**Calculated density, volume per atom and Young's modulus of crystals that contain zirconium**

The table lists the density, volume per atom and Young's modulus of 14 crystals that contain zirconium, calculated with r2SCAN in the unnamed code.

\begin{tabular}{lrrr}
\hline
crystal & density (g/cm³) & volume per atom (Å³) & Young's modulus (GPa) \\
\hline
ZrSnTe (P4/nmm) & 7.61 & 24.55 & 141.5 \\
Zr3Te2S (R32) & 6.98 & 22.24 & 158.9 \\
Zr3TeS2 (R32) & 6.38 & 20.18 & 178.5 \\
ZrAu7Pt (Imm2) & 17.34 & 17.71 & 52.5 \\
ZrMoSi2 (R-3m) & 5.81 & 17.37 & 142.8 \\
ZrNiGe (half-Heusler) & 7.36 & 16.74 & 220.9 \\
ZrCo2 (cubic Laves) & 8.68 & 13.33 & 247.8 \\
ZrCdO3 (R3c) & 6.43 & 12.99 & 189.4 \\
ZrHf2C2N (P-3m1) & 10.84 & 12.42 & 458.6 \\
ZrHf3N4 (P-6m2) & 12.09 & 11.72 & 422.3 \\
ScZrN2 (Pmmn) & 5.83 & 11.70 & 428.1 \\
Zr3RuN4 (I4/mmm) & 7.72 & 11.59 & 298.1 \\
ZrAl2O5 (Cmcm) & 4.19 & 11.15 & 201.7 \\
Zr4HfO10 (I4/m) & 7.11 & 10.94 & 305.5 \\
\hline
\end{tabular}

The Young's modulus ranges from 52.5 GPa for ZrAu7Pt to 458.6 GPa for ZrHf2C2N. A higher Young's modulus tends to go with a smaller volume per atom. ZrHf2C2N and ZrAl2O5 run against the tendency. ZrHf2C2N has the higher Young's modulus, 458.6 GPa against 201.7 GPa, yet the larger volume per atom, 12.42 Å³ against 11.15 Å³. ZrSnTe and ZrMoSi2 are close in Young's modulus, at 141.5 GPa and 142.8 GPa, yet far apart in volume per atom, at 24.55 Å³ and 17.37 Å³. Of the crystals, 4 contain nitrogen. Their mean Young's modulus is 401.8 GPa, against 183.9 GPa for the rest.